Take 10 crystals of three elements. Their minimum direct gaps were worked out with PBEsol+D3(BJ) in GPAW, and that is what the table shows. Before any of this, the structures had been relaxed with a different method, r2SCAN+D3(BJ). The mean atomic mass is just the formula worked out, not something the calculations produce.

```
crystal    structure  mean atomic mass (u)  minimum direct gap (eV)
CuTe2I        P2_1/c                111.41                    0.846
Ga3In5Se8       P3m1                 88.44                    0.400
Ga3InSe4      P2_1/m                 79.98                    0.663
Ga3InSe4          Cm                 79.98                    0.625
Sn2SeS3         P3m1                 68.76                    1.091
Ga4Se3S           Cm                 68.48                    1.030
GaCuCl4         P2/m                 45.84                    0.654
Ga2Ge4O11        P-1                 35.64                    1.959
SiCN2         Pmn2_1                 17.03                    2.303
H2C3S2        P2_1/c                 14.60                    1.256
```

Of all the crystals here, the minimum direct gap is largest for SiCN2 (2.303 eV) and smallest for Ga3In5Se8 (0.400 eV). If you sort by mean atomic mass, the minimum direct gaps tend to drop as you go, so a higher mean atomic mass mostly goes with a smaller minimum direct gap. An exception is CuTe2I: its mean atomic mass is higher than that of Ga3InSe4 (Cm) (111.41 u against 79.98 u), yet its minimum direct gap is larger (0.846 eV against 0.625 eV). Comparing Sn2SeS3 with GaCuCl4 gives another case that breaks the pattern, since Sn2SeS3 has the higher mean atomic mass, 68.76 u compared with 45.84 u, and yet its minimum direct gap of 1.091 eV is larger than the 0.654 eV of GaCuCl4. If you split the table, the 3 crystals that contain indium come to a mean minimum direct gap of 0.563 eV, and the rest to 1.306 eV.